**Status of the band gaps calculations for crystals of two elements**

I have now computed band gaps for 8 crystals of two elements with AM05+SOC, running Elk, and the results are collected in the following table. For the structures I used geometries previously relaxed with r2SCAN. The mean atomic mass in the table is not a calculated result. It follows directly from the formula of each crystal.

| crystal | mean atomic mass (u) | band gap (eV) |
|---|---|---|
| HgSe (zinc blende) | 139.8 | 0.0 |
| CdSe (zinc blende) | 95.7 | 0.4 |
| ZnSe (zinc blende) | 72.2 | 1.2 |
| InN (rock salt) | 64.4 | 0.0 |
| GaN (rock salt) | 41.9 | 0.6 |
| TiN (rock salt) | 30.9 | 0.0 |
| ScN (rock salt) | 29.5 | 0.0 |
| AlN (rock salt) | 20.5 | 4.6 |

Down the group, the band gap goes down at every step: AlN 4.6 eV, GaN 0.6 eV, InN 0.0 eV. In this table, the band gap and the mean atomic mass show no clear connection.